# Computed density and volume per atom for crystals of space group Cmmm

Calculations with PBE in VASP provided the density and volume per atom of 12 crystals of space group Cmmm, which are listed in the table below. With PBE, calculated volumes are usually slightly too large, and the densities correspondingly slightly too low.

| crystal | density (g/cm³) | volume per atom (Å³) |
|---|---|---|
| LiH5 | 0.59 | 5.6 |
| Pd3F7 | 4.73 | 15.9 |
| NaIr | 10.86 | 16.4 |
| Si6Ge | 3.48 | 16.4 |
| YGaF4 | 3.33 | 19.5 |
| Mg3Zn2O | 2.90 | 20.9 |
| BaO3 | 3.52 | 21.9 |
| SnPb3S4 | 6.78 | 26.6 |
| SiSn4 | 6.19 | 27.0 |
| Y | 4.48 | 32.9 |
| Na3TiPb | 2.92 | 36.9 |
| K | 0.65 | 100.5 |

Among these crystals, K has the largest volume per atom, at 100.5 Å³, and LiH5 the smallest, at 5.6 Å³. Knowing the density of a crystal in this table gives no clear indication of its volume per atom. Density in g/cm³ is obtained as 1.6605 times the mean atomic mass in u divided by the volume per atom in Å³.